This exercise uses calculated data for 11 point defects in crystals that contain titanium. The table gives outward shift of the neighbours and defect formation energy, obtained with MACE-MPA-0 in MACE 0.3.16.

```
crystal     crystal structure                                                      defect  mean outward shift of neighbours (Å)  defect formation energy (eV)
TiTeS                       –                         Te vacancy, sheet, cell of 35 atoms                                   0.3                           0.9
BaTiO3       cubic perovskite                                 O vacancy, cell of 34 atoms                                   0.2                           4.4
TiAl2Co3                 Pmma           Co-on-Al antisite (site 2 of 2), cell of 24 atoms                                   0.0                           1.7
TiSiC2                   P3m1  Si-on-C antisite (next to 3 Si and 1 Ti), cell of 36 atoms                                   0.3                           1.4
Ti2SiGe                  Pmmm                                Ge vacancy, cell of 31 atoms                                   0.0                           1.8
TiWN2                    Pmm2                          Ti-on-W antisite, cell of 32 atoms                                   0.0                          -2.3
SrTi2PbO6                Pmm2                   O vacancy (site 1 of 4), cell of 29 atoms                                   0.1                           5.2
TiGeO4                   Cmmm         O vacancy (next to 1 Ge and 2 Ti), cell of 23 atoms                                  -0.1                           4.5
Ti5CN4                   R-3m                   N vacancy (site 1 of 2), cell of 39 atoms                                   0.1                           2.9
TiCo3Rh3Mo               P4mm                                Mo vacancy, cell of 31 atoms                                   0.0                           2.7
Ti2AlN               P6_3/mmc                                 N vacancy, cell of 31 atoms                                   0.0                           4.4
```

Plotting the defect formation energy against the outward shift of the neighbours would give a scattered picture. In this table the two show no clear connection. Look at the column for the defect formation energy. Its largest entry, 5.2 eV, is that of the O vacancy in SrTi2PbO6. Its smallest entry, -2.3 eV, is that of the Ti-on-W antisite in TiWN2. Consider only the 3 crystals that contain oxygen. Their mean defect formation energy comes to 4.7 eV. The remaining crystals give a mean of 1.7 eV.

We consider neutral defects only. Each energy assumes that atoms are exchanged with the pure elements.